A survey of minimum direct gaps in crystals of three elements

Calculations with SCAN in VASP 6.6.1 supplied the minimum direct gaps for the 9 crystals of three elements listed here. Before these calculations, the structures were relaxed with a different method, PBE. The column for mean atomic mass stands apart from the others, since it is obtained from the formula alone.

```
crystal  structure  mean atomic mass (u)  minimum direct gap (eV)
Ge2TeS          Pm                 76.23                    0.279
ScGaO3         R3c                 32.54                    4.154
HfGeO4      I4_1/a                 52.52                    4.544
GaInO3    P6_3/mmc                 46.51                    2.000
BaLi4N2   I4_1/amd                 27.59                    1.306
GeSnN2        Ima2                 54.84                    1.743
HfSiC2         R3m                 57.65                    1.581
ZrSiO4        Pmmm                 30.55                    1.939
ZrTiS4       P-4m2                 44.56                    0.601
```

The minimum direct gap ranges from 0.279 eV for Ge2TeS to 4.544 eV for HfGeO4. In this table, the mean atomic mass and the minimum direct gap show no clear relation to each other. Separating out the 4 crystals that contain oxygen gives an average minimum direct gap of 3.159 eV for this group and 1.102 eV for all others.